## Calculated volume per atom and band gap for crystals that contain lead

We calculate the volume per atom and band gap of 11 crystals that contain lead with LDA in Quantum ESPRESSO and collect the values in the table below. The mean atomic mass is not a result of the calculations but follows from the formula. Whether every one of these crystals can be made remains open, since calculations of this kind do not show it. Some exist only on paper.

| crystal | structure | volume per atom (Å³) | mean atomic mass (u) | band gap (eV) |
|---|---|---|---|---|
| SiPbO3 | cubic perovskite | 9.9 | 57 | 1.9 |
| TaAlPb2O6 | P4/mmm | 11.8 | 72 | 1.4 |
| Sr2TiPbO6 | P4/mmm | 13.0 | 53 | 1.5 |
| TaSnPb2O6 | P4/mmm | 13.2 | 81 | 0.0 |
| PbSeO3 | P2_1/m | 14.9 | 67 | 2.9 |
| BaPbO3 | cubic perovskite | 15.2 | 79 | 0.0 |
| IrPb | NiAs type | 20.2 | 200 | 0.0 |
| Y6InPbC2 | P4/mmm | 22.3 | 88 | 0.0 |
| ZrPbS3 | Pnma | 22.3 | 79 | 0.9 |
| La3Pb | Cu3Au type | 30.0 | 156 | 0.0 |
| CsPbBr3 | cubic perovskite | 38.5 | 116 | 1.2 |

Crystals that contain oxygen (6 of them) reach a mean band gap of 1.3 eV, against 0.4 eV for the rest. Crystals with a larger band gap mostly have a lower mean atomic mass. Compare CsPbBr3 with BaPbO3: CsPbBr3 has the larger band gap (1.2 eV versus 0.0 eV) but the higher mean atomic mass (116 u versus 79 u). PbSeO3 and Sr2TiPbO6 form one more exception. PbSeO3 has the larger band gap, 2.9 eV against 1.5 eV, but the mean atomic mass of PbSeO3, at 67 u, is higher than the 53 u we find for Sr2TiPbO6.